## Density of states near the Fermi level, formation energy and mean nearest-neighbour distance of crystals of two elements

Using VASP 6.6.1 with MS-B86bl, we computed the density of states near the Fermi level, formation energy and mean nearest-neighbour distance of 13 crystals of two elements. The table gives the values. The mean atomic mass needed no calculation beyond the formula.

```
crystal     structure  mean atomic mass (u)  DOS within 0.2 eV of the Fermi level (states/eV per atom)  formation energy (eV/atom)  mean nearest-neighbour distance (Å)
Al3Co        P6_3/mmc                    35                                                       0.21                       -0.38                                2.424
Al2Ni           P-62m                    38                                                       0.37                       -0.45                                2.493
Al3Rh        P6_3/mmc                    46                                                       0.21                       -0.67                                2.508
GaP           WC type                    50                                                       0.38                        0.18                                2.592
Zn2Si    antifluorite                    53                                                       0.21                        0.19                                2.540
MnCo        CsCl type                    57                                                       0.74                       -0.16                                2.458
ZrP          P6_3/mmc                    61                                                       0.28                       -1.43                                2.621
Al2Ir           P-62m                    82                                                       0.25                       -0.78                                2.580
Zn2Sn    antifluorite                    83                                                       0.27                        0.14                                2.760
InAs        rock salt                    95                                                       0.57                       -0.04                                2.848
TiPd7           Fm-3m                    99                                                       1.10                       -0.35                                2.753
HfP          P6_3/mmc                   105                                                       0.25                       -1.30                                2.583
Ta3Cu4         I4/mmm                   114                                                       0.71                        0.07                                2.594
```

The largest mean nearest-neighbour distance in the table was found for InAs, at 2.848 Å. The smallest mean nearest-neighbour distance was that of Al3Co, at 2.424 Å. On the whole, the mean atomic mass tended to be higher where the mean nearest-neighbour distance was larger.

The trend did not hold for ZrP and HfP: ZrP had the larger mean nearest-neighbour distance (2.621 Å, against 2.583 Å for HfP), but its mean atomic mass, 61 u, was lower than that of HfP, 105 u. Another case that did not fit was Zn2Sn compared with Ta3Cu4. With 2.760 Å, Zn2Sn had the larger mean nearest-neighbour distance of the two (Ta3Cu4: 2.594 Å). Its mean atomic mass, however, was lower, with 83 u for Zn2Sn and 114 u for Ta3Cu4. Although their mean nearest-neighbour distances were close, 2.592 Å for GaP and 2.583 Å for HfP, the mean atomic mass differed clearly: 50 u against 105 u.